Mean nearest-neighbour distance and density of crystals that contain tungsten

The table lists the mean nearest-neighbour distance and density of 9 crystals that contain tungsten, calculated with r2SCAN in VASP 6.6.1. No calculation enters the mean atomic mass, which follows from the formula.

| crystal | mean nearest-neighbour distance (Å) | density (g/cm³) | mean atomic mass (u) |
|---|---|---|---|
| NbWMoSi6 (Imm2) | 2.6122 | 7.24 | 60.1 |
| IrWO6 (P4/mmm) | 1.8881 | 7.24 | 59.0 |
| HfW5N6 (P-6m2) | 2.1672 | 15.78 | 98.5 |
| NbW2C3 (Cm) | 2.1915 | 12.71 | 82.8 |
| Al3W2 (I4/mmm) | 2.6407 | 9.73 | 89.7 |
| WMoO6 (Pc) | 1.7887 | 5.79 | 47.0 |
| HfTi2WO8 (Pm) | 1.9673 | 7.24 | 48.8 |
| Ti2WMoCN (Pmm2) | 2.0434 | 8.85 | 66.9 |
| W2Mo (I4/mmm) | 2.7317 | 16.33 | 154.5 |

W2Mo has the largest mean nearest-neighbour distance in the table (2.7317 Å), and WMoO6 has the smallest (1.7887 Å). Mean atomic mass and mean nearest-neighbour distance mostly rise together here. Compare HfW5N6 and NbWMoSi6: the mean atomic mass is 98.5 u against 60.1 u, the mean nearest-neighbour distance 2.1672 Å against 2.6122 Å, so HfW5N6 combines a higher mean atomic mass with a mean nearest-neighbour distance that is smaller. NbWMoSi6 and IrWO6 have nearly the same mean atomic mass (60.1 u and 59.0 u) but clearly different mean nearest-neighbour distance: 2.6122 Å against 1.8881 Å.

Some of these crystals exist only on paper, and calculations of this kind cannot show whether all of them can be made.